We calculate the maximum gap near the Fermi level and maximum atomic spin moment of 13 point defects in crystals that contain aluminium with r2SCAN+D3(BJ)-ATM, using the unnamed code, and collect the values in the table below. All calculations use structures relaxed beforehand with r2SCAN.

| crystal | crystal structure | defect | max. gap near the Fermi level (eV) | max. spin moment of an atom (μB) |
|---|---|---|---|---|
| ScAlO3 | R3c | H interstitial, cell of 71 atoms | 5.28 | 0.1 |
| Sc2AlGaO6 | R3 | Zn-doped, cell of 40 atoms | 4.53 | 0.1 |
| YAlO3 | R32 | Y vacancy, cell of 39 atoms | 4.06 | 0.5 |
| Al3GaO6 | Cm | Al vacancy (site 1 of 3), cell of 29 atoms | 4.04 | 0.6 |
| TaNbAl2O8 | Pnc2 | Al vacancy (site 2 of 2), cell of 47 atoms | 2.62 | 0.7 |
| Al2S3 | Cc | Al vacancy (site 2 of 2), cell of 29 atoms | 2.58 | 0.2 |
| GaAlN2 | Cm | Ga vacancy (site 1 of 3), cell of 35 atoms | 2.14 | 0.5 |
| Cs2AlAgCl6 | Fm-3m | Sn-doped, cell of 40 atoms | 2.12 | 0.2 |
| ScAl2GaN4 | Pm | N vacancy (next to 1 Al, 2 Ga and 1 Sc), cell of 31 atoms | 1.39 | 0.1 |
| AlAgTe2 | I-42d | Bi-doped, cell of 32 atoms | 1.00 | 0.3 |
| Al3GaIn2N6 | P3m1 | Si-doped, cell of 36 atoms | 0.72 | 0.2 |
| YScAlGaN4 | Pm | N vacancy (next to 2 Ga, 1 Sc and 1 Y), cell of 31 atoms | 0.70 | 0.1 |
| AlGa3P2N2 | Cm | Ga vacancy (next to 2 N), cell of 31 atoms | 0.65 | 0.2 |

Of all entries, the H interstitial in ScAlO3 reaches the largest maximum gap near the Fermi level (5.28 eV), while the Ga vacancy in AlGa3P2N2 shows the smallest (0.65 eV). In this table, the maximum atomic spin moment and the maximum gap near the Fermi level show no clear relation.